Here are 14 films that contain tellurium with their electron affinity and band gap. The values come from HSE06@PBE calculations run in GPAW. The crystal structures were relaxed with LDA beforehand.

```
crystal	crystal structure	film	electron affinity (eV)	band gap (eV)
GeSnTe2(010)	Cm	6.4 Å	4.033	0.56
MgSnTeS(11-20)	R3m	18.3 Å	3.446	0.81
Ge5Te4S(010)	Cm	4.1 Å	3.804	0.85
ZnHg2Te2S(010)	–	13 Å, S at the surface	4.488	0.92
SnPbTe2(11-20)	R-3m	8.9 Å	3.707	0.92
AgInTe2(110)	I-42d	6.7 Å	4.330	1.29
Pb2TeSe(11-20)	R-3m	8.8 Å	3.608	1.30
Pb3TeSeS(11-20)	P3m1	8.6 Å	3.451	1.54
YBiTeO2(100)	I4mm	7.8 Å	2.341	1.95
CdTe(10-10)	wurtzite	7.9 Å	3.468	2.15
ZnTe(110)	zinc blende	8.5 Å	2.868	2.72
Zn2TeSe(11-20)	P3m1	6.1 Å	3.200	2.93
MgCdTe2(11-20)	P3m1	6.8 Å	3.041	2.99
Cs2TeCl6(111)	Fm-3m	5.8 Å	3.044	3.38
```

The electron affinity runs from 2.341 eV for YBiTeO2(100) up to 4.488 eV for ZnHg2Te2S(010). Electron affinity and band gap tend to move in opposite directions here. The crystals with a larger electron affinity mostly show a smaller band gap. AgInTe2(110) and MgSnTeS(11-20) go against this. AgInTe2(110) has the larger electron affinity of the two (4.330 eV against 3.446 eV), yet its band gap is larger: 1.29 eV against 0.81 eV. Zn2TeSe(11-20) and YBiTeO2(100) are another exception: Zn2TeSe(11-20) has the larger electron affinity (3.200 eV against 2.341 eV), yet its band gap is larger (2.93 eV against 1.95 eV). Look at MgSnTeS(11-20) and CdTe(10-10): electron affinity of 3.446 eV and 3.468 eV, nearly equal, band gap of 0.81 eV and 2.15 eV, clearly not.